**Calculated density and lattice parameter a for crystals of space group I4/mcm that contain antimony**

Below, the table shows the density and lattice parameter a of 9 crystals of space group I4/mcm that contain antimony, as we calculate them with PBEsol in VASP 6.6.1. We obtain the mean atomic mass from the formula, not from the calculations.

```
crystal    density (g/cm³)  mean atomic mass (u)  a (Å)
WSb2                11.500                   142  6.589
TaSb2               10.895                   141  6.696
TiSb2                7.692                    97  6.642
VSb2                 8.353                    98  6.518
MgSb2                6.009                    89  6.953
InSbTe2              6.807                   123  7.970
CrSb2                8.430                    99  6.415
KBa4Sb3O             5.036                   108  8.797
Ba4NaSb3O            5.144                   106  8.572
```

- As a rule, the table shows a lower density for crystals whose lattice parameter a is larger.
- WSb2 does not follow this trend. Its lattice parameter a is larger than that of CrSb2 (6.589 Å against 6.415 Å), but its density is higher (11.500 g/cm³ against 8.430 g/cm³).
- The lattice parameter a is almost the same for TaSb2 (6.696 Å) and TiSb2 (6.642 Å). Their densities, 10.895 g/cm³ and 7.692 g/cm³, are clearly different.
- Of all the crystals here, KBa4Sb3O shows the largest lattice parameter a, at 8.797 Å, while CrSb2 shows the smallest lattice parameter a, at 6.415 Å.